Calculated shear modulus, mean nearest-neighbour distance and elastic constant C11 for crystals with the cubic perovskite structure

Below are the calculated shear modulus, mean nearest-neighbour distance and elastic constant C11 of 6 crystals with the cubic perovskite structure. The calculations used PBE as implemented in VASP.

| crystal | shear modulus (GPa) | mean nearest-neighbour distance (Å) | C11 (GPa) |
|---|---|---|---|
| NaSbO3 | 104.43 | 2.145 | 347.56 |
| HfSnO3 | 82.53 | 2.239 | 326.21 |
| CaRuO3 | 66.51 | 2.121 | 304.94 |
| MgSnO3 | 69.38 | 2.180 | 294.61 |
| KCdCl3 | 12.49 | 2.846 | 56.00 |
| RbPbBr3 | 7.43 | 3.237 | 43.66 |

The largest mean nearest-neighbour distance in the table belongs to RbPbBr3 (3.237 Å), the smallest to CaRuO3 (2.121 Å). On the whole, elastic constant C11 and mean nearest-neighbour distance move in opposite directions here: where the elastic constant C11 is higher, the mean nearest-neighbour distance is mostly smaller. The tendency does not hold for NaSbO3 and CaRuO3. Although the elastic constant C11 of NaSbO3 is higher (347.56 GPa compared with 304.94 GPa), its mean nearest-neighbour distance of 2.145 Å is larger than the 2.121 Å of CaRuO3.